Table of maximum atomic spin moment and degree of spin polarisation near the Fermi level, crystals of space group P4/mmm that contain oxygen

Calculated values (LAK, VASP) of the maximum atomic spin moment and degree of spin polarisation near the Fermi level are tabulated for 8 crystals of space group P4/mmm that contain oxygen. The calculations used structures previously relaxed with r2SCAN.

```
crystal    max. spin moment of an atom (μB)  degree of spin polarisation (%)
BaZrFe2O6                              4.00                             37.5
Ba2NbFeO6                              4.11                             40.6
Sr2TaFeO6                              4.14                             62.5
Ba2ZrRuO6                              1.49                             86.1
Sr2TiRuO6                              1.46                             92.0
HfVO4                                  1.10                             99.3
LaAl2FeO6                              3.99                             99.8
Ba2TiVO6                               1.04                            100.0
```

A tendency is seen for the maximum atomic spin moment to be smaller in crystals whose degree of spin polarisation near the Fermi level is higher. Against the tendency, the maximum atomic spin moment of Sr2TaFeO6 is larger than that of BaZrFe2O6 (4.14 μB against 4.00 μB), although Sr2TaFeO6 has the higher degree of spin polarisation near the Fermi level (62.5 % against 37.5 %). Degree of spin polarisation near the Fermi level: maximum for Ba2TiVO6 (100.0 %), minimum for BaZrFe2O6 (37.5 %).